Computed maximum shift of a host atom and defect formation energy of aluminium vacancies in crystals that contain aluminium

I ran PET-MAD-S 1.6 calculations in UPET 0.3.1 for 8 aluminium vacancies in crystals that contain aluminium, and the table gives the maximum shift of a host atom and defect formation energy that came out of them.

```
crystal   crystal structure                                       defect  max. shift of a host atom (Å)  defect formation energy (eV)
Al3CoAu                P3m1   Al vacancy (9-fold site), cell of 29 atoms                          0.142                         2.519
Al4CuRu                R-3m   Al vacancy (4-fold site), cell of 23 atoms                          0.154                         2.470
Al2CuRh              P4/mmm                 Al vacancy, cell of 31 atoms                          0.106                         1.657
ZrAl3                I4/mmm   Al vacancy (site 1 of 3), cell of 31 atoms                          0.050                         1.549
ThLuAl6               P-6m2  Al vacancy (12-fold site), cell of 23 atoms                          0.076                         1.403
Al3Cu2Ir               Cmmm   Al vacancy (8-fold site), cell of 23 atoms                          0.150                         1.401
AlRe2B2                Cmmm                 Al vacancy, cell of 24 atoms                          0.059                         1.119
MgAl2                  Cmmm   Al vacancy (site 3 of 3), cell of 35 atoms                          0.286                         0.654
```

The maximum shift of a host atom ranges from 0.050 Å for the Al vacancy in ZrAl3 to 0.286 Å for the Al vacancy in MgAl2. There is no clear tendency linking the maximum shifts of a host atom and the defect formation energies of these crystals. Each defect is neutral, and its energy is taken relative to the pure elements with which atoms are exchanged.